# Values of outward shift of the neighbours and maximum shift of a host atom for point defects in crystals that contain tin

With PBEsol in VASP, the outward shift of the neighbours and maximum shift of a host atom were calculated for 17 point defects in crystals that contain tin, and the table collects the results.

```
crystal     crystal structure                                                               defect  mean outward shift of neighbours (Å)  max. shift of a host atom (Å)
Mg2Sn            antifluorite                                  Sn-on-Mg antisite, cell of 24 atoms                                 0.061                           0.06
SiGeSn2O8                  C2                            O vacancy (site 3 of 4), cell of 23 atoms                                -0.055                           0.43
Si6GeSn                    Pm                                         Ge vacancy, cell of 31 atoms                                -0.427                           1.26
SnPb2Se3                P-3m1                                         Sn vacancy, cell of 23 atoms                                 0.002                           0.11
Si4Ge5Sn                I-4m2                    Sn-on-Si antisite (site 1 of 2), cell of 30 atoms                                 0.174                           0.20
Sn3PbO8                  Cmmm                            O vacancy (site 2 of 3), cell of 23 atoms                                -0.122                           0.71
Mg2SiSnAs4                 C2  Sn vacancy, −3% biaxial strain in the (110) plane, cell of 31 atoms                                -0.558                           0.82
GeSn2Te2Se               P3m1                          Sn vacancy (next to 6 Te), cell of 23 atoms                                -0.079                           0.32
ZnSnSb2                 I-42d                                         Sn vacancy, cell of 31 atoms                                -0.487                           0.50
BaSn2PbO6                Amm2                            O vacancy (2-fold site), cell of 29 atoms                                -0.108                           0.45
Zn2Sn3O8               P6_3mc                           O vacancy (next to 3 Sn), cell of 25 atoms                                -0.048                           0.08
Sc2Ni2Sn               P4/mbm                                  Sn-on-Ni antisite, cell of 30 atoms                                 0.161                           0.20
Sn                    diamond                                         Sn vacancy, cell of 31 atoms                                -0.656                           0.66
GaSnTe2                P4/mmm                                         Sn vacancy, cell of 31 atoms                                -0.032                           0.05
Nb2SnC               P6_3/mmc                                  Nb-on-Sn antisite, cell of 32 atoms                                -0.006                           0.04
Zr3Sn                   Pm-3n                                         Sn vacancy, cell of 31 atoms                                -0.003                           0.01
Ta6SnPb                  Pm-3                                         Sn vacancy, cell of 31 atoms                                -0.083                           0.09
```

A larger outward shift of the neighbours mostly goes with a smaller maximum shift of a host atom. The tendency does not hold for the Sn-on-Si antisite in Si4Ge5Sn and the Sn vacancy in GaSnTe2: the outward shift of the neighbours of the Sn-on-Si antisite in Si4Ge5Sn is larger (0.174 Å against -0.032 Å), but its maximum shift of a host atom, 0.20 Å, is larger than that of the Sn vacancy in GaSnTe2, 0.05 Å. The comparison of the Sn-on-Ni antisite in Sc2Ni2Sn with the Nb-on-Sn antisite in Nb2SnC runs counter to the tendency as well: a larger outward shift of the neighbours, 0.161 Å as opposed to -0.006 Å, goes with a maximum shift of a host atom that is larger, 0.20 Å as opposed to 0.04 Å.